The table below lists the maximum zone-centre phonon frequency without LO shift and volume per atom of 6 crystals that contain selenium, all calculated with rVV10 in the unnamed plane-wave code.

```
crystal	structure	max. phonon at Γ, no LO shift (cm⁻¹)	volume per atom (Å³)
H3SeC4	P2_1/c	3153	12.02
Ge3Se2S4	P-3m1	359	21.50
HfSeS	P3m1	290	24.22
Sc2GeSe4	R3m	273	25.11
Sn2SeS	Pmn2_1	242	27.45
GeBi2Se4	R3m	188	29.08
```

Of all the crystals here, GeBi2Se4 has the lowest maximum zone-centre phonon frequency without LO shift, 188 cm⁻¹, and H3SeC4 the highest, 3153 cm⁻¹. Read the table by volume per atom from top to bottom, and you get the order by maximum zone-centre phonon frequency without LO shift from bottom to top.